Below are 11 crystals of space group Pna2_1 with their lattice parameter c and band gap. Each value was calculated in SIESTA with PBEsol.

```
crystal	c (Å)	band gap (eV)
MgSiP2	6.3544	1.76
NaGaO2	5.2886	2.83
MgGeAs2	6.7752	0.65
CdP2	5.1515	1.41
ZnGeN2	5.1989	1.91
MgGeSb2	7.3303	0.26
Zn2NCl	5.8769	2.16
ZnSiN2	5.0303	3.65
MgSiAs2	6.6223	1.50
MgGeP2	6.5100	1.33
MgSiSb2	7.2162	0.81
```

ZnSiN2 has the largest band gap in the table, 3.65 eV. MgGeSb2 has the smallest band gap, 0.26 eV. Sorting by band gap roughly reverses the order by lattice parameter c. Crystals with a larger band gap mostly have a smaller lattice parameter c. Compare Zn2NCl and CdP2. Zn2NCl has the larger band gap, 2.16 eV against 1.41 eV. But its lattice parameter c is larger, 5.8769 Å against 5.1515 Å. Replacing one element by the next one down its group lowers the band gap each time: MgGeP2 1.33 eV, MgGeAs2 0.65 eV, MgGeSb2 0.26 eV. For the 6 crystals that contain magnesium, the band gap averages 1.05 eV. For the remaining crystals it averages 2.39 eV.